Calculated shear modulus, Debye temperature, maximum zone-centre phonon frequency without LO shift and longitudinal speed of sound of crystals of three elements

The table lists 17 crystals of three elements with their shear modulus, Debye temperature, maximum zone-centre phonon frequency without LO shift and longitudinal speed of sound, calculated with PET-OMat-S in UPET.

| crystal | structure | shear modulus (GPa) | elastic Debye temperature (K) | max. phonon at Γ, no LO shift (cm⁻¹) | longitudinal speed of sound (km/s) |
|---|---|---|---|---|---|
| KFeTe2 | C2/c | 5.2 | 113.2 | 247.41 | 2.164 |
| LuTlTe2 | R-3m | 18.4 | 157.7 | 131.43 | 2.695 |
| Cd5PbS6 | Cm | 11.7 | 173.8 | 278.66 | 3.649 |
| CoAuSn2 | R3 | 28.5 | 206.6 | 225.68 | 3.640 |
| NaAgSe | P4/nmm | 16.7 | 211.5 | 157.33 | 3.329 |
| Li2VSe2 | P-4m2 | 11.1 | 215.4 | 365.79 | 3.575 |
| ZnGeTe2 | P4/mmm | 26.5 | 228.8 | 90.29 | 3.556 |
| HfWSi | P3m1 | 49.6 | 259.7 | 417.18 | 4.254 |
| TiTaCu | P4/nmm | 46.0 | 282.6 | 244.70 | 4.428 |
| Ba2SrSi6 | P-3m1 | 35.6 | 339.6 | 403.87 | 5.036 |
| Ti4Si3Ge | P2/m | 54.1 | 451.4 | 373.21 | 6.365 |
| HfNbO4 | P2_1 | 87.0 | 484.7 | 717.60 | 6.299 |
| Hf3RuN4 | R-3m | 151.6 | 507.6 | 559.96 | 6.012 |
| HfVO4 | P2_1 | 84.8 | 511.4 | 766.87 | 6.641 |
| Nb3WO8 | Pmmm | 86.8 | 522.8 | 681.89 | 7.211 |
| Zr5TiN6 | C2/m | 128.9 | 628.9 | 514.67 | 7.695 |
| VMoN2 | Imm2 | 208.3 | 813.9 | 639.85 | 9.069 |

The Debye temperature of VMoN2, 813.9 K, is the highest Debye temperature in the table. At the other end stands KFeTe2 with 113.2 K. A tendency is seen for the longitudinal speed of sound to be higher in crystals whose Debye temperature is higher. Against the tendency, the longitudinal speed of sound of ZnGeTe2 is lower than that of Cd5PbS6 (3.556 km/s against 3.649 km/s), although ZnGeTe2 has the higher Debye temperature (228.8 K against 173.8 K).